### Worked example: band gap and interlayer binding energy of sheets that contain tellurium

Consider the 6 sheets that contain tellurium in the table below, whose band gap and interlayer binding energy have been obtained from rVV10 calculations run in VASP.

\begin{tabular}{lrrr}
\hline
crystal & form & band gap (eV) & binding energy of the two layers (J/m²) \\
\hline
GePbTeSe2 & parallel, Se over Pb & 0.00 & 0.5643 \\
GaGeSbTe4 & turned 180°, Te over Ga & 0.00 & 0.4431 \\
SnBiSbTe4 & parallel, Te over a deeper Te & 0.42 & 0.4239 \\
As2Te2S & turned 180°, Te over S & 0.68 & 0.4153 \\
SnSb2Te4 & turned 180°, Te over a deeper Te & 0.39 & 0.4139 \\
WTeSe & turned 180°, Se over a hollow & 0.77 & 0.4079 \\
\hline
\end{tabular}

The band gap and the interlayer binding energy tend to move in opposite directions: where the band gap is larger, the interlayer binding energy is usually lower. SnBiSbTe4 and SnSb2Te4 go against this tendency. SnBiSbTe4 has the larger band gap (0.42 eV against 0.39 eV), yet its interlayer binding energy is higher: 0.4239 J/m² against 0.4139 J/m².